Listed are 8 crystals of three elements with their volume per atom and maximum atomic spin moment, as calculated in VASP with PBE. Mean atomic masses were taken from the formulas and were not a result of the calculations.

```
crystal,structure,volume per atom (Å³),mean atomic mass (u),max. spin moment of an atom (μB)
Mn4SnP10,R3m,18.27,43,3.2
La3Ni20P6,Fm-3m,12.94,61,0.0
Ta3Ni2Si,Fd-3m,14.55,115,0.0
Co4NiRh,Cm,11.54,66,1.8
Cr4Ir7Sn6,Im-3m,17.84,133,3.4
Na6CrAs4,P6_3mc,24.81,45,0.0
Cr10Ge6B,P-31m,12.60,57,1.3
Ba2Ni3P4,Ibam,18.73,64,0.0
```

A mean maximum atomic spin moment of 0.5 μB was found for the 4 crystals that contain nickel, and of 2.0 μB for the others. The maximum atomic spin moment and the volume per atom did not follow each other in any clear way here.